Calculations with rev-vdW-DF2 in VASP gave the density, lattice parameter a and formation energy shown here. The set covers 7 crystals of space group R-3m that contain bromine. The column of mean atomic mass needs no calculation. The formula fixes it.

| crystal | mean atomic mass (u) | density (g/cm³) | a (Å) | formation energy (eV/atom) |
|---|---|---|---|---|
| BrN2O | 31.0 | 3.604 | 2.98 | 1.55 |
| NiBr2 | 72.8 | 5.199 | 3.65 | −0.60 |
| PdBrCl | 73.9 | 5.527 | 3.74 | −0.38 |
| PdBr2 | 88.7 | 6.201 | 3.81 | −0.38 |
| SnPbBr4 | 107.6 | 5.145 | 4.37 | −1.07 |
| La2GeBr2 | 102.1 | 5.104 | 4.39 | −1.68 |
| PbBr2 | 122.3 | 5.714 | 4.43 | −1.14 |

Of all entries, PbBr2 shows the largest lattice parameter a, 4.43 Å. At the other end is BrN2O, with 2.98 Å. A higher mean atomic mass usually goes with a larger lattice parameter a in this table. The trend fails for SnPbBr4 against La2GeBr2. Mean atomic mass: 107.6 u and 102.1 u. Lattice parameter a: 4.37 Å and 4.39 Å. The lattice parameter a of SnPbBr4 is smaller despite the higher mean atomic mass.